## Point defects in crystals that contain tellurium: distance to the site's neighbours, change in volume per atom and density of states near the Fermi level

Calculations with PBE+D3(BJ) in GPAW 26.7.0 gave the distance to the site's neighbours, change in volume per atom and density of states near the Fermi level of 7 point defects in crystals that contain tellurium shown in the table.

```
crystal,crystal structure,defect,mean distance to neighbours (Å),change in volume (%),DOS within 0.4 eV of the Fermi level (states/eV per atom)
NbTeSe,P3m1,25% Sb,2.9033,0.2,0.8
TaTeSe,R3m,14.3% Bi,2.9202,3.2,0.6
MoTe2,P2_1/m,25% In,3.0083,4.0,0.5
Hf2TeSeS2,Pm,"Ta-doped, cell of 24 atoms",2.5204,-1.8,0.4
GaSbTe3,R3m,14.3% Pb,3.1045,1.9,0.4
HfTe2,CdI2 type,"In-doped, cell of 27 atoms",2.9576,1.9,0.3
Hf4Te5Se3,P3m1,16.7% P,2.5634,-1.9,0.3
```

The data show a general tendency for change in volume per atom to increase as distance to the site's neighbours increases. GaSbTe3 with 14.3% Pb departs from the tendency relative to TaTeSe with 14.3% Bi: distance to the site's neighbours 3.1045 Å against 2.9202 Å, change in volume per atom 1.9 % against 3.2 %. Its change in volume per atom is thus smaller although its distance to the site's neighbours is larger.